For 12 point defects in crystals that contain carbon I calculated the distance to the site's neighbours and change in volume per atom with MACE-MPA-0, using MACE 0.3.16, and collected the results in the table below.

\begin{tabular}{lrrrr}
\hline
crystal & crystal structure & defect & mean distance to neighbours (Å) & change in volume (\%) \\
\hline
MoC & WC type & 25\% Fe & 2.1123 & -5.792 \\
Si5C & C2/m & 2.5\% B & 1.7491 & -2.292 \\
Si2Ge2C & R3m & Al-doped, cell of 30 atoms & 2.4476 & -1.230 \\
TiTaSi2C4 & P3m1 & 12.5\% P & 1.8692 & -1.043 \\
Si7C & P-43m & P-doped, cell of 32 atoms & 1.9893 & -0.439 \\
NbMnC & Pnc2 & N-doped, cell of 24 atoms & 2.1303 & -0.347 \\
SnGeSiC & P3m1 & 11.1\% B & 1.9434 & 0.594 \\
MgAl2C2 & P-3m1 & Ag-doped, cell of 45 atoms & 2.7209 & 1.171 \\
Al6C3N2 & R-3m & Sn-doped, cell of 44 atoms & 2.1405 & 1.790 \\
W2C & Pbcn & Cl-doped, cell of 24 atoms & 2.3790 & 2.678 \\
TiTa3C3 & R3m & 16.7\% P & 2.4913 & 5.052 \\
LiCdC12 & P6/mmm & Hg-doped, cell of 56 atoms & 4.0503 & 5.191 \\
\hline
\end{tabular}

- As a rough rule, crystals with a larger change in volume per atom here also tend to have a larger distance to the site's neighbours, though not in every case.
- Compare SnGeSiC with 11.1% B with Al-doped Si2Ge2C. Although SnGeSiC with 11.1% B has the larger change in volume per atom, 0.594 % against −1.230 %, its distance to the site's neighbours of 1.9434 Å is smaller than that of Al-doped Si2Ge2C, 2.4476 Å.
- Of all the entries, Si5C with 2.5% B has the smallest distance to the site's neighbours (1.7491 Å), while Hg-doped LiCdC12 has the largest (4.0503 Å).